This entry recorded the mean nearest-neighbour distance and density of 13 crystals that contain thallium. All values were calculated at the PET-OMAD-S level with UPET.

| crystal | structure | mean nearest-neighbour distance (Å) | density (g/cm³) |
|---|---|---|---|
| CsTlCl3 | Fm-3m | 2.8930 | 4.388 |
| KTlF3 | Fm-3m | 2.4407 | 4.776 |
| Tl2TeS4 | I4/m | 2.5905 | 5.735 |
| Li2TlSb | Heusler | 3.0079 | 6.738 |
| InTlAg2I4 | I422 | 3.0085 | 6.856 |
| Ga2Tl2Te3Se | Cmmm | 2.7586 | 7.352 |
| GaTlTeSe | P4mm | 3.0496 | 8.040 |
| TlSe | rock salt | 2.9708 | 8.973 |
| BaTl2 | P6_3/mmc | 3.2443 | 9.076 |
| Tl2Ni3S2 | R-3m | 2.3183 | 9.284 |
| TlAu3IN | P3m1 | 2.3749 | 9.823 |
| InTl5Bi6 | I4/mmm | 3.3734 | 11.303 |
| Hf2TlC | P6_3/mmc | 2.4731 | 13.678 |

Of the crystals listed, InTl5Bi6 had the largest mean nearest-neighbour distance, 3.3734 Å, and Tl2Ni3S2 had the smallest mean nearest-neighbour distance, 2.3183 Å. In these data, the mean nearest-neighbour distance did not follow the density in any recognisable way.